# Calculated Debye temperature, lattice parameter b, lattice parameter a and longitudinal speed of sound of crystals of space group Immm that contain rhodium

Calculations with MACE-MPA-0, carried out in MACE, provide the Debye temperature, lattice parameter b, lattice parameter a and longitudinal speed of sound of the 6 crystals of space group Immm that contain rhodium listed in the table below.

```
crystal,elastic Debye temperature (K),b (Å),a (Å),longitudinal speed of sound (km/s)
Rh2Ru,521,3.840,2.7108,6.724
Co4Rh,486,3.579,2.5754,6.067
Co2Ni2Rh,479,3.610,2.5607,6.018
Ni4Rh,464,3.577,2.5696,6.003
NiRh2,441,3.716,2.6894,5.942
PdRh2,391,3.862,2.7387,5.397
```

In this set of crystals, the sequence by Debye temperature and the sequence by longitudinal speed of sound are the same throughout.